Listed below are basal-plane Drude plasma energy, c-axis product of resistivity and mean free path and volume per atom of 8 crystals of space group P-6m2. Every value was calculated with PBEsol using VASP 6.6.1.

```
crystal,basal-plane Drude plasma energy (eV),c-axis product of resistivity and mean free path (×10⁻¹⁶ Ω m²),volume per atom (Å³)
TiW2N3,4.582,16.525,9.883
FeNiPt2,6.633,19.982,13.258
GaAg2Au,7.246,13.769,16.557
InCu2Sn,8.348,11.305,18.152
In2CuAg,8.137,10.284,18.652
Cu2SnBi,7.980,11.597,19.658
Au2SnBi,7.507,12.722,23.936
SrAlSi,4.362,24.838,24.166
```

At the top of the range, SrAlSi reaches a volume per atom of 24.166 Å³. At the bottom stands TiW2N3 with 9.883 Å³. Here, knowing the volume per atom of a crystal says little about its c-axis product of resistivity and mean free path. With a volume per atom of 23.936 Å³ and 24.166 Å³, Au2SnBi and SrAlSi are close, but their c-axis product of resistivity and mean free path differs clearly, 12.722 ×10⁻¹⁶ Ω m² against 24.838 ×10⁻¹⁶ Ω m².